## Films with (010) faces, calculated minimum direct gap, ionisation energy and electron affinity

The table lists minimum direct gap, ionisation energy and electron affinity for 13 films with (010) faces, calculated with LAK in VASP. The calculations use structures relaxed with r2SCAN.

```
crystal          crystal structure              film  minimum direct gap (eV)  ionisation energy (eV)  electron affinity (eV)
PbF2(010)                     Pnma             3.9 Å                    5.161                    7.11                     1.9
Sc4AlN5(010)                  Immm             4.4 Å                    1.445                    3.73                     2.3
Si2Ge3Sn(010)                 Imm2  12.1 Å, H-capped                    1.091                    4.30                     3.2
Ta2O5(010)                    Cmmm             6.6 Å                    3.520                    5.91                     3.3
MgCd2Te2Se(010)                 Cm             9.0 Å                    2.357                    5.92                     3.6
Al2GaSb3(010)                 Imm2            19.6 Å                    1.518                    4.88                     3.9
Cd3Te2Se(010)                 Imm2            13.5 Å                    1.637                    5.60                     4.0
Al4GaSb5(010)                 Imm2            10.9 Å                    1.622                    4.93                     4.0
BiSI(010)                     Pnma             6.2 Å                    1.829                    5.80                     4.0
Ge6TeSe5(010)                   Cm             5.9 Å                    1.381                    5.23                     4.1
OsP2(010)                     Pnnm             5.9 Å                    0.779                    5.33                     4.8
SnSiO4(010)                   Cmmm            12.9 Å                    2.458                    7.58                     5.2
TiGeO4(010)                   Cmmm            13.0 Å                    1.897                    8.17                     6.3
```

The highest ionisation energy is found for TiGeO4(010) and the lowest ionisation energy for Sc4AlN5(010), at 8.17 eV and 3.73 eV. Where the minimum direct gap is larger, the ionisation energy is mostly higher as well. An exception: the minimum direct gap of Sc4AlN5(010) is larger than that of OsP2(010) (1.445 eV against 0.779 eV), whereas its ionisation energy is lower (3.73 eV against 5.33 eV). The tendency also fails for Ta2O5(010) and TiGeO4(010). With minimum direct gap values of 3.520 eV and 1.897 eV, Ta2O5(010) has the larger minimum direct gap, yet its ionisation energy, 5.91 eV, is lower than that of TiGeO4(010), 8.17 eV. The mean ionisation energy is 7.22 eV for the 3 crystals that contain oxygen and 5.28 eV for the remainder.